For 10 films that contain nitrogen, the surface energy, density of states near the Fermi level and work function were obtained from PBEsol calculations in Quantum ESPRESSO 7.5 and are collected in the following table.

\begin{tabular}{lrrrrr}
\hline
crystal & crystal structure & film & surface energy (J/m²) & DOS within 0.2 eV of the Fermi level (states/eV per atom) & work function (eV) \\
\hline
Ta3CN2(010) & Ama2 & 13.5 Å & 3.82 & 0.370 & 4.704 \\
Zr2Hf2C3N(11-20) & R-3m & 8.2 Å & 3.52 & 0.276 & 3.504 \\
NbN(11-20) & WC type & 8.8 Å & 3.22 & 0.561 & 4.156 \\
Ti3NbCN3(010) & Cm & 7.5 Å & 3.12 & 0.477 & 3.407 \\
Hf2TiN3(10-10) & P-3m1 & 8.1 Å & 2.99 & 0.462 & 4.106 \\
Zr3C2N(10-10) & P6\_322 & 9.7 Å & 2.94 & 0.437 & 3.315 \\
Ti5NbN6(100) & C2/m & 13.5 Å & 2.86 & 0.395 & 3.368 \\
WMo2N3(11-20) & P-6m2 & 5.7 Å & 2.19 & 0.420 & 4.463 \\
Zr2HfN3(110) & I4/mmm & 9.1 Å & 1.68 & 0.381 & 2.196 \\
InAg2IN2(100) & I-4m2 & 6.4 Å & 0.65 & 0.466 & 4.919 \\
\hline
\end{tabular}

Of all entries, Ta3CN2(010) shows the highest surface energy (3.82 J/m²) and InAg2IN2(100) the lowest (0.65 J/m²). The surface energy does not vary in any systematic way with the density of states near the Fermi level for these crystals.